This memo reports the minimum direct gap and formation energy of 8 crystals that contain phosphorus. All values were calculated with r2SCAN+D3(BJ) using the unnamed plane-wave code.

| crystal | structure | minimum direct gap (eV) | formation energy (eV/atom) |
|---|---|---|---|
| B2PN | P-6m2 | 0.6 | 0.1308 |
| PTeI | P3m1 | 1.0 | -0.0524 |
| Ga7As6P | R3 | 1.3 | -0.4558 |
| Al2In2As3P | Amm2 | 1.5 | -0.4853 |
| K4CdAsP | R3m | 1.2 | -0.5075 |
| AlGa2As2P | P3m1 | 1.6 | -0.5281 |
| AlPSe2S2 | C2 | 2.1 | -0.6099 |
| GaAlP2 | I-42d | 1.9 | -0.6225 |

Of the crystals in the table, AlPSe2S2 has the largest minimum direct gap, at 2.1 eV, and B2PN has the smallest, at 0.6 eV. The minimum direct gap tends to decrease as the formation energy increases. Crystals whose formation energy is higher mostly show a smaller minimum direct gap. This does not hold for Ga7As6P and K4CdAsP. The formation energy is -0.4558 eV/atom for Ga7As6P and -0.5075 eV/atom for K4CdAsP, whereas the minimum direct gap is 1.3 eV for Ga7As6P and 1.2 eV for K4CdAsP, so that the minimum direct gap of Ga7As6P is larger. A mean minimum direct gap of 1.8 eV is obtained for the 4 crystals that contain aluminium, against 1.0 eV for all others. These results do not indicate whether each crystal can actually be made, and some of the crystals exist only on paper.